Calculations with PET-OMAD-S in UPET 0.3.1 supply the Young's modulus and c-axis lattice thermal conductivity at 300 K of 6 crystals that contain potassium, and the table collects the results.

| crystal | structure | Young's modulus (GPa) | c-axis lattice thermal conductivity at 300 K (W/(m K)) |
|---|---|---|---|
| KLiMgTe2 | I-4m2 | 19 | 0 |
| KLiCdTe2 | I-4m2 | 20 | 0 |
| KLiZnTe2 | I-4m2 | 28 | 1 |
| KLiTe | P4/nmm | 30 | 1 |
| KLaS2 | R-3m | 49 | 2 |
| KYS2 | R-3m | 71 | 3 |

The table suggests that the c-axis lattice thermal conductivity at 300 K follows the Young's modulus in the same direction, so that a higher Young's modulus generally goes along with a higher c-axis lattice thermal conductivity at 300 K.